**Work function and density of states near the Fermi level for a set of films that contain silicon**

Below are the work function and density of states near the Fermi level of 15 films that contain silicon. All values come from calculations with PBE in SIESTA 5.4.2. The structures used here come from an earlier relaxation with PBEsol.

| crystal | crystal structure | film | work function (eV) | DOS within 0.2 eV of the Fermi level (states/eV per atom) |
|---|---|---|---|---|
| YAgSi(10-10) | P-62m | 18.0 Å | 2.5 | 0.216 |
| Sc2Pt3Si2(010) | Pbam | 13.0 Å | 3.4 | 0.380 |
| HfTiSi(001) | Cmcm | 8.6 Å | 3.5 | 1.255 |
| FeMoSi2(001) | P2_1 | 9.4 Å | 3.6 | 0.872 |
| LaCu2Si2(100) | I4/mmm | 6.2 Å | 3.7 | 0.610 |
| TiTaCo2Si2(100) | Pmn2_1 | 5.5 Å | 4.2 | 0.889 |
| LuOs2Si2(100) | I4/mmm | 8.2 Å | 4.3 | 0.846 |
| VReSi4(100) | C2/m | 7.7 Å | 4.4 | 0.658 |
| WSi2(001) | I4/mmm | 3.9 Å | 4.4 | 1.110 |
| TiSi2(010) | Fddd | 12.3 Å | 4.4 | 0.495 |
| Ti2Si3Ge(110) | C222_1 | 17.9 Å | 4.6 | 0.485 |
| PtSi(001) | Pnma | 14.8 Å | 4.6 | 0.353 |
| MoSiGe(100) | Pnma | 12.4 Å | 4.8 | 0.422 |
| Ni2Si(010) | Pnma | 5.6 Å | 4.8 | 0.617 |
| CoSi2(111) | fluorite | 15.3 Å | 5.0 | 0.456 |

No clear connection between the density of states near the Fermi level and the work function can be read from this table. LaCu2Si2(100) and Ni2Si(010) have nearly the same density of states near the Fermi level (0.610 states/eV per atom and 0.617 states/eV per atom), but clearly different values of work function: 3.7 eV and 4.8 eV. With 5.0 eV, the work function of CoSi2(111) is the largest in the table. The work function of YAgSi(10-10), 2.5 eV, is the smallest.